## Computed volumes per atom for a set of crystals that contain indium

The following values of volumes per atom for 11 crystals that contain indium are calculated, not measured. The calculations used PBEsol as implemented in VASP 6.6.1. No calculation is needed for the mean atomic mass, which is determined by the formula.

| crystal | structure | mean atomic mass (u) | volume per atom (Å³) |
|---|---|---|---|
| In4CuAu | I422 | 120 | 20.43 |
| In5Ag7 | Imm2 | 111 | 19.06 |
| InNiCuAg | Pmmm | 86 | 14.52 |
| In2CuAuS4 | I-4 | 77 | 22.12 |
| Al2In2Sb2PN | P3m1 | 72 | 24.42 |
| Ga5InAs2P4 | Cm | 61 | 21.73 |
| YInN2 | P2_1/m | 58 | 13.49 |
| Zr2GaInN4 | Cmmm | 53 | 11.81 |
| Sc2InN3 | C2/m | 41 | 11.67 |
| ScAl2InO6 | I-42m | 31 | 9.62 |
| AlInB2N4 | P3m1 | 27 | 9.23 |

Crystals with a higher mean atomic mass generally have a larger volume per atom as well, though not without exception. Compare In4CuAu and Al2In2Sb2PN: the mean atomic mass is higher for In4CuAu (120 u as opposed to 72 u), yet the volume per atom of In4CuAu is smaller, at 20.43 Å³ against 24.42 Å³. The volume per atom ranges from 9.23 Å³ for AlInB2N4 to 24.42 Å³ for Al2In2Sb2PN.

Calculations of this kind do not show whether all of these crystals can be made, and some exist only on paper.